### Computed minimum direct gap and effective electron mass for a set of crystals that contain tin

The following table gives 9 crystals that contain tin together with their minimum direct gap and effective electron mass, as obtained from r2SCAN calculations run in VASP. The mean atomic mass was not obtained from the calculations but simply worked out from each formula.

| crystal | structure | minimum direct gap (eV) | electron mass (mₑ) | mean atomic mass (u) |
|---|---|---|---|---|
| TaIrSn | half-Heusler | 1.873 | 0.294 | 163.96 |
| Zr2HfSnO8 | C222 | 4.706 | 1.028 | 50.64 |
| HfSnPb2O6 | Pmm2 | 3.289 | 0.347 | 80.76 |
| Li8ZrSnO8 | Amm2 | 3.922 | 0.714 | 21.86 |
| ZrGe2SnO6 | Pm | 3.236 | 0.662 | 45.12 |
| La2Sn2O7 | Fd-3m | 3.523 | 0.358 | 57.02 |
| SnPbI2F2 | P4mm | 2.163 | 0.394 | 102.95 |
| MgZnSn4O10 | Amm2 | 2.163 | 0.270 | 45.28 |
| BaAl2SnO6 | R32 | 0.849 | 0.282 | 40.60 |

The effective electron mass is largest for Zr2HfSnO8 (1.028 mₑ) and smallest for MgZnSn4O10 (0.270 mₑ). A larger effective electron mass and a larger minimum direct gap tend to go together in these crystals, even if not every crystal fits the pattern. One exception is worth pointing out: ZrGe2SnO6 has a larger effective electron mass than La2Sn2O7 (0.662 mₑ against 0.358 mₑ), but its minimum direct gap is smaller, 3.236 eV compared with 3.523 eV. It helps to split the table in two. Of the crystals, 3 contain zirconium, and their mean effective electron mass is 0.801 mₑ, whereas the other crystals have a mean of 0.324 mₑ.